**Calculated volumes per atom of crystals of space group I-42m**

PET-OMat-S calculations performed in UPET provide the volumes per atom of the 10 crystals of space group I-42m collected here. The mean atomic mass is not a result of the calculations but follows directly from the chemical formula.

\begin{tabular}{lrr}
\hline
crystal & mean atomic mass (u) & volume per atom (Å³) \\
\hline
ZrHf2TiO8 & 52.0 & 11.15 \\
Al2GaPN4 & 26.3 & 11.29 \\
Cu2SiO4 & 31.3 & 11.78 \\
B4SbP3 & 32.2 & 13.15 \\
W3P & 145.6 & 14.86 \\
Si7Ge & 33.7 & 20.77 \\
LiZr4CuSb6 & 97.2 & 22.63 \\
Ga3AlAs4 & 67.0 & 23.75 \\
CdCu2SiTe4 & 97.2 & 28.68 \\
In4GeSb2S & 100.9 & 32.88 \\
\hline
\end{tabular}

Volume per atom and mean atomic mass are positively correlated in this set: crystals whose volume per atom is larger mostly have a higher mean atomic mass. The trend does not hold for Ga3AlAs4 and W3P. Although the volume per atom of Ga3AlAs4, 23.75 Å³, is larger than that of W3P, 14.86 Å³, the mean atomic mass of Ga3AlAs4 (67.0 u) is lower than that of W3P (145.6 u). The mean volume per atom is 13.10 Å³ for the 3 crystals that contain phosphorus and 21.66 Å³ for all other crystals in the table.